Values of maximum zone-centre phonon frequency without LO shift and volume per atom calculated for crystals of space group Cmc2_1

For 9 crystals of space group Cmc2_1, the maximum zone-centre phonon frequency without LO shift and volume per atom given below were calculated with MACE-MPA-0 in MACE 0.3.16.

```
crystal    max. phonon at Γ, no LO shift (cm⁻¹)  volume per atom (Å³)
BaCa2Bi2                                    186                  38.3
Zn2CdTe3                                    166                  32.0
TaTlO4                                      865                  14.5
La2ZrTiO7                                   851                  14.1
Sc2ZrO5                                     697                  14.0
La2TiGeO7                                   829                  12.9
Al2InN3                                     692                  12.1
Mg3Hf2O7                                    724                  11.6
ZrMo2N3                                     574                  11.0
```

The maximum zone-centre phonon frequency without LO shift and the volume per atom show no clear relation in this table. The 5 crystals that contain oxygen have a mean volume per atom of 13.4 Å³, the others one of 23.3 Å³. At the top of the volume per atom scale stands BaCa2Bi2 with 38.3 Å³, at the bottom ZrMo2N3 with 11.0 Å³.